In the table below, 12 point defects in crystals that contain lithium are listed together with their maximum gap near the Fermi level and maximum atomic spin moment, which were calculated with r2SCAN using the unnamed code.

| crystal | crystal structure | defect | max. gap near the Fermi level (eV) | max. spin moment of an atom (μB) |
|---|---|---|---|---|
| LiVMnO4 | Cmcm | 4.17% N | 0.732 | 4.043 |
| LiNbO3 | R-3 | Ru-doped, cell of 40 atoms | 1.770 | 1.665 |
| Na2LiRh3O6 | C2/m | Rh-on-Na antisite, cell of 36 atoms | 1.016 | 1.373 |
| LiBiO3 | R-3 | Bi vacancy, cell of 39 atoms | 0.582 | 0.748 |
| Na3LiAl4O8 | C2 | Al vacancy (site 1 of 3), cell of 31 atoms | 3.647 | 0.608 |
| LiGe2N3 | Cmc2_1 | In-doped, cell of 36 atoms | 2.200 | 0.545 |
| Li2PNO2 | Cmc2_1 | 25% C | 4.094 | 0.373 |
| LiAlO2 | R-3m | Al vacancy, cell of 63 atoms | 6.866 | 0.371 |
| LiO | P6_3/mmc | 2.78% As | 1.048 | 0.169 |
| LiTaO3 | R3c | 7.14% Te | 2.514 | 0.166 |
| LiF | rock salt | Li vacancy, cell of 31 atoms | 10.293 | 0.091 |
| LiHO | – | Li vacancy, sheet, cell of 23 atoms | 4.396 | 0.085 |

- Crystals with a larger maximum gap near the Fermi level mostly have a smaller maximum atomic spin moment.
- An exception is found in the Al vacancy in Na3LiAl4O8 and LiO with 2.78% As: the Al vacancy in Na3LiAl4O8 has the larger maximum gap near the Fermi level of the two (3.647 eV against 1.048 eV), yet its maximum atomic spin moment is larger than that of LiO with 2.78% As (0.608 μB against 0.169 μB).
- In this set, the maximum atomic spin moment is largest for LiVMnO4 with 4.17% N and smallest for the Li vacancy in LiHO, with values of 4.043 μB and 0.085 μB.